Density and mean nearest-neighbour distance for a set of crystals that contain lead

The following table presents calculated values of the density and mean nearest-neighbour distance for 13 crystals that contain lead. The calculations were performed in VASP with MS2.

```
crystal    structure  density (g/cm³)  mean nearest-neighbour distance (Å)
Cs2PbSe3        C2/m            4.645                                 2.95
MgPbSe2       P6_3mc            5.081                                 2.66
Sc3PbB         Pm-3m            5.714                                 2.53
CdPbSe2        P-4m2            5.863                                 2.74
Ge5Sn2Pb        P3m1            6.061                                 2.58
SnPbF4        P4/mmm            6.794                                 2.51
SnPbSe2         R-3m            7.284                                 3.01
ScNbPb2O6       Pmm2            7.773                                 2.05
NbAlPb2O6       Pmm2            8.508                                 2.02
TaRuPb2O6     P4/mmm           10.210                                 2.12
LiRuPb2      Heusler           11.547                                 2.90
FePb           P2_13           11.685                                 2.70
Ni2RuPb      Heusler           12.824                                 2.62
```

The mean nearest-neighbour distance ranges from 2.02 Å for NbAlPb2O6 to 3.01 Å for SnPbSe2. No clear connection between the mean nearest-neighbour distance and the density can be discerned in these data.